Density of states near the Fermi level and density across crystals that contain nickel, computed values

For 10 crystals that contain nickel we computed the density of states near the Fermi level and density with PBE in VASP, and the results are collected in the table.

```
crystal	DOS within 0.2 eV of the Fermi level (states/eV per atom)	density (g/cm³)
NiPt (WC type)	1.77	15.475
ZrHfNiP (P2_1/m)	0.73	9.025
NiSb (rock salt)	0.66	8.216
Mg4GaNi5 (P4/m)	0.60	5.529
NiPtSi (P6_3/mmc)	0.56	12.139
NiAg2Sn (P4/nmm)	0.49	9.532
NiHI (P6_3/mmc)	0.48	5.716
NiAuSi4 (P4/mmm)	0.39	6.431
NiPtGe2 (Pmn2_1)	0.32	10.734
NiPt3Si2Ge2 (Pm)	0.30	11.441
```

The density spans the range from 5.529 g/cm³ for Mg4GaNi5 to 15.475 g/cm³ for NiPt. Knowing the density of states near the Fermi level of a crystal in this table tells you little about its density. For the 4 crystals that contain platinum, the density averages 12.447 g/cm³, compared with 7.408 g/cm³ for all the others.